These are calculated values, not measured ones: density and Poisson's ratio for 11 crystals of three elements, computed with MACE-MPA-0 using MACE.

```
crystal   structure  density (g/cm³)  Poisson's ratio
TaAl2Rh      P4/mmm            9.235           0.3529
Na3IO         Pm-3m            3.270           0.1926
In3AuSn          Cm            8.601           0.4064
NbAl2Co       I-4m2            5.800           0.4009
TaRuSe4      P2_1/c            8.374           0.3349
MnCo6Pt       Fm-3m           10.569           0.2601
WMo3N4         Fdd2           11.027           0.2818
Li2HfN2       P-3m1            7.324           0.1706
Zr4CN3        Pm-3m            7.025           0.2370
Ru5Si2Ge       P2/m            9.790           0.3346
CoNi3Sn4       P2/m            8.415           0.3268
```

There is no clear trend between the density and the Poisson's ratio here. The Poisson's ratio ranges from 0.1706 for Li2HfN2 up to 0.4064 for In3AuSn. For the 3 crystals that contain nitrogen, the mean Poisson's ratio comes to 0.2298, compared with 0.3261 for all other entries.